Overview of band gaps in crystals that contain sulfur

This page collects the band gaps of 12 crystals that contain sulfur, as calculated with LDA in the unnamed plane-wave code. The mean atomic mass is not a calculated result. It follows directly from the chemical formula.

| crystal | band gap (eV) | mean atomic mass (u) |
|---|---|---|
| MgS (Cm) | 2.81 | 28.18 |
| GeS2 (I-42d) | 2.08 | 45.58 |
| TlAsS2 (P2_1/c) | 1.44 | 85.86 |
| SnS (P-1) | 1.11 | 75.38 |
| SnS2 (P6_3mc) | 0.84 | 60.94 |
| Ir2S3 (Pbcn) | 0.79 | 96.12 |
| La2S3 (Pnma) | 0.73 | 74.80 |
| Ag2S (Cmcm) | 0.61 | 82.60 |
| Pb2TeS (Cm) | 0.53 | 143.51 |
| Sn2S3 (Pnma) | 0.29 | 66.72 |
| TiS2 (CdI2 type) | 0.00 | 37.33 |
| MnS (rock salt) | 0.00 | 43.50 |

The table shows no clear relationship between the mean atomic mass and the band gap.